**Films with (001) faces: ionisation energy, minimum direct gap and electron affinity**

In this exercise we work with 14 films with (001) faces, whose ionisation energy, minimum direct gap and electron affinity were computed at the HSE06 level in VASP 6.6.1. Before these calculations, all structures were relaxed with a different method, PBE.

```
crystal         crystal structure                     film  ionisation energy (eV)  minimum direct gap (eV)  electron affinity (eV)
LiCl(001)               rock salt                    7.7 Å                    8.01                    7.045                     1.1
RbBH4(001)                  F-43m                   10.4 Å                    7.50                    6.709                     0.8
AlPO4(001)                   P2_1                    9.0 Å                    9.08                    5.519                     3.6
ZnWO4(001)                   P2/c                    5.0 Å                    9.03                    5.457                     3.6
SiO2(001)                P4_12_12                    5.3 Å                    9.28                    4.972                     4.3
AgCl(001)               rock salt                   16.8 Å                    6.57                    3.805                     4.0
GeO2(001)                P4_12_12                    9.1 Å                    9.34                    3.752                     5.6
CsGaS2(001)                  C2/c                   11.0 Å                    5.94                    3.681                     2.3
GaN(001)                rock salt                   12.8 Å                    5.32                    2.709                     4.2
Si(001)                   diamond          6.8 Å, H-capped                    5.78                    2.443                     3.3
Ge(001)                  P4_32_12          7.2 Å, H-capped                    5.52                    2.111                     3.5
PbS(001)                rock salt                   18.0 Å                    4.86                    1.694                     3.2
ScN(001)                        –  11 Å, Sc at the surface                    4.05                    1.024                     3.0
Na2InCuP2(001)              P-4m2                   21.3 Å                    2.58                    0.798                     1.8
```

- As a rule, though not without exceptions, a larger minimum direct gap goes together with a higher ionisation energy in this table.
- Against the tendency, RbBH4(001) combines a larger minimum direct gap than GeO2(001) (6.709 eV against 3.752 eV) with an ionisation energy that is lower (7.50 eV against 9.34 eV).
- Reading down the column, GeO2(001) has the highest ionisation energy, 9.34 eV, and Na2InCuP2(001) the lowest, 2.58 eV.
- Splitting the table helps. For the 4 crystals that contain oxygen, the mean ionisation energy is 9.18 eV, and for the remaining ones it is 5.61 eV.